Results for point defects in crystals that contain carbon: change in volume per atom and maximum gap near the Fermi level

This table summarises the change in volume per atom and maximum gap near the Fermi level of 14 point defects in crystals that contain carbon. Each value comes from a PBEsol calculation run in VASP.

```json
[
  {"crystal": "NiCO3", "crystal structure": "R-3c", "defect": "Au-doped, cell of 40 atoms", "change in volume (%)": 3.9, "max. gap near the Fermi level (eV)": 0.564},
  {"crystal": "Al4C3", "crystal structure": "R-3m", "defect": "Hg-doped, cell of 28 atoms", "change in volume (%)": 3.4, "max. gap near the Fermi level (eV)": 0.528},
  {"crystal": "NaC", "crystal structure": "I4_1/acd", "defect": "12.5% Sr", "change in volume (%)": 3.2, "max. gap near the Fermi level (eV)": 2.953},
  {"crystal": "Na2MgC2O6", "crystal structure": "R-3", "defect": "Hg-doped, cell of 44 atoms", "change in volume (%)": 2.8, "max. gap near the Fermi level (eV)": 2.488},
  {"crystal": "Si5SnC6", "crystal structure": "Pm", "defect": "Ga-doped, cell of 24 atoms", "change in volume (%)": 1.4, "max. gap near the Fermi level (eV)": 1.043},
  {"crystal": "C", "crystal structure": "diamond", "defect": "3.12% N", "change in volume (%)": 0.5, "max. gap near the Fermi level (eV)": 3.432},
  {"crystal": "GeC3O8", "crystal structure": "C2", "defect": "6.25% N", "change in volume (%)": 0.0, "max. gap near the Fermi level (eV)": 3.574},
  {"crystal": "Na2PdC2", "crystal structure": "P-3m1", "defect": "Ca-doped, −1.2% biaxial strain in the (0001) plane, cell of 30 atoms", "change in volume (%)": -0.1, "max. gap near the Fermi level (eV)": 0.723},
  {"crystal": "SiC", "crystal structure": "wurtzite", "defect": "N-doped, −0.75% biaxial strain in the (0001) plane, cell of 36 atoms", "change in volume (%)": -0.2, "max. gap near the Fermi level (eV)": 2.087},
  {"crystal": "ZrSiC2", "crystal structure": "R3m", "defect": "Hf-doped, cell of 28 atoms", "change in volume (%)": -0.2, "max. gap near the Fermi level (eV)": 1.110},
  {"crystal": "TiSiC2", "crystal structure": "P6_3mc", "defect": "N-doped, cell of 32 atoms", "change in volume (%)": -0.5, "max. gap near the Fermi level (eV)": 0.873},
  {"crystal": "Pb2CBr2O3", "crystal structure": "P4/mbm", "defect": "Se-doped, cell of 32 atoms", "change in volume (%)": -0.7, "max. gap near the Fermi level (eV)": 2.137},
  {"crystal": "Si2CN4", "crystal structure": "Aea2", "defect": "Sn-doped, cell of 28 atoms", "change in volume (%)": -3.0, "max. gap near the Fermi level (eV)": 1.917},
  {"crystal": "SnC", "crystal structure": "P6_3mc", "defect": "25% V, +0.8% biaxial strain in the (0001) plane", "change in volume (%)": -5.2, "max. gap near the Fermi level (eV)": 0.447}
]
```

No clear trend links the maximum gap near the Fermi level to the change in volume per atom across this set. At 3.9 %, the change in volume per atom of Au-doped NiCO3 is the largest in the set. At the other end, SnC with 25% V has a change in volume per atom of -5.2 %.